In the following table I have gathered the mean nearest-neighbour distance and density of 18 crystals of three elements, which were obtained from PET-OMat-S calculations carried out in UPET 0.3.1. Unlike the other columns, the mean atomic mass was not calculated but taken from the formula of each crystal.

| crystal | structure | mean nearest-neighbour distance (Å) | density (g/cm³) | mean atomic mass (u) |
|---|---|---|---|---|
| TiHS2 | Cmcm | 2.027 | 3.1 | 28 |
| Ti2CN | P-3m1 | 2.144 | 5.1 | 30 |
| TiNiSi | half-Heusler | 2.415 | 5.2 | 45 |
| GeSnC3 | R3m | 1.825 | 5.9 | 45 |
| GeSn3O8 | P-4m2 | 2.010 | 5.7 | 46 |
| TaFeO4 | Cmmm | 2.000 | 7.2 | 50 |
| NaAgCl2 | R-3m | 2.820 | 3.7 | 50 |
| Zr4CN3 | C2/m | 2.301 | 7.0 | 52 |
| Al4Sb3As | Cmmm | 2.922 | 5.3 | 69 |
| RbAgO | I4/mmm | 2.336 | 4.5 | 70 |
| HfNbC2 | R-3m | 2.276 | 10.3 | 74 |
| Hf2VN3 | P-3m1 | 2.195 | 11.5 | 75 |
| Al2CoIr | P4/mmm | 2.520 | 10.0 | 76 |
| CoAgGe2 | Pmn2_1 | 2.450 | 7.7 | 78 |
| Zr4Se3S | Pm-3m | 2.708 | 6.6 | 79 |
| Al6CoIr3 | P3m1 | 2.502 | 8.6 | 80 |
| TaNb3Mo2 | P-3m1 | 2.802 | 10.4 | 109 |
| GdMgIr4 | F-43m | 2.797 | 15.0 | 158 |

- The mean atomic mass and the density appear to be linked, since a higher mean atomic mass generally comes with a higher density in this set.
- RbAgO does not follow this trend, however: its mean atomic mass is higher than that of GeSnC3 (70 u against 45 u), yet its density, 4.5 g/cm³, is lower than the 5.9 g/cm³ of GeSnC3.
- Density is the mean atomic mass divided by the volume per atom, so heavier atoms can be offset by a larger volume. This is what happens for RbAgO: its volume per atom is 25.5 Å³, compared with 12.8 Å³ for GeSnC3, which makes it the less dense of the two even though its atoms are heavier.
- The density ranges from 3.1 g/cm³ for TiHS2, which has the lowest density, up to 15.0 g/cm³ for GdMgIr4, which has the highest density.